For 6 point defects in crystals that contain oxygen, the table gives the maximum gap near the Fermi level and change in volume per atom as calculated with r2SCAN in the unnamed code.

```
crystal,crystal structure,defect,max. gap near the Fermi level (eV),change in volume (%)
Pb3O4,Pbam,"In-doped, cell of 28 atoms",1.145,-2.528
YNbO4,P2/c,"Zr-doped, cell of 24 atoms",3.317,-2.460
BaTiO3,Amm2,"Mo-doped, cell of 40 atoms",1.591,-0.350
MgZn3Cd2O6,C2,12.5% Sb,0.933,0.758
ZnO,wurtzite,"Bi-doped, cell of 48 atoms",1.638,2.928
LiNbO2,P6_3/mmc,"P-doped, cell of 32 atoms",1.445,5.683
```

No clear trend connects change in volume per atom with maximum gap near the Fermi level in this table. The change in volume per atom ranges from −2.528 % for In-doped Pb3O4 to 5.683 % for P-doped LiNbO2.